This table collects 10 crystals that contain caesium. Their maximum atomic spin moment and band gap were calculated with CP2K 2026.2 at the PBE level.

```
crystal             max. spin moment of an atom (μB)  band gap (eV)
CsYCr2O6 (P4/mmm)                              2.245            0.0
Cs3FeF6 (Fm-3m)                                4.309            1.8
CsYV2O6 (P4/mmm)                               1.170            0.0
CsCrP2Te7 (C2)                                 3.348            0.3
Cs2ZrNi3F12 (R-3m)                             1.783            1.1
CsMnI3 (P6_3/mmc)                              4.778            2.1
CsMn2P2 (I4/mmm)                               2.120            0.0
Cs2MnAuCl6 (P-3m1)                             4.463            0.0
CsCoCl3 (P6_3/mmc)                             2.550            0.0
Cs2ZrCu3F12 (R-3m)                             0.832            2.1
```

In this table, maximum atomic spin moment and band gap do not appear to be related in any clear way. Of all entries, Cs2ZrCu3F12 has the smallest maximum atomic spin moment and CsMnI3 the largest, at 0.832 μB and 4.778 μB respectively.